Table of surface energy and mean nearest-neighbour distance, calculated with MACE-MPA-0 in MACE 0.3.16, covering 12 films that contain germanium.

```
crystal          crystal structure    film  surface energy (J/m²)  mean nearest-neighbour distance (Å)
GeSnTeSe(11-20)                R3m   6.4 Å                   0.34                                 2.68
CoPdGe2(001)                  P2_1   9.7 Å                   0.85                                 2.45
CoPtSiGe(001)                 P2_1   5.5 Å                   0.90                                 2.38
PdIrGe(100)                 P4/nmm   3.8 Å                   1.39                                 2.49
TiWSi2Ge2(100)                  C2   4.2 Å                   1.41                                 2.55
NiGe(100)                     Pnma   5.3 Å                   1.41                                 2.36
VWSi3Ge(010)                  Amm2   9.0 Å                   1.62                                 2.53
TaW2Si4Ge2(010)                 Cm   6.9 Å                   1.65                                 2.60
WSiGe(010)                    Cmmm  12.0 Å                   1.68                                 2.60
W2Si3Ge(110)                  P4mm   6.9 Å                   1.75                                 2.57
CoRuSiGe(100)                 P2_1  13.9 Å                   1.84                                 2.35
TiVSi2Ge2(110)                F222   8.4 Å                   1.90                                 2.51
```

The mean nearest-neighbour distance does not follow the surface energy in any obvious way across these crystals. Range of mean nearest-neighbour distance: from 2.35 Å for CoRuSiGe(100) up to 2.68 Å for GeSnTeSe(11-20).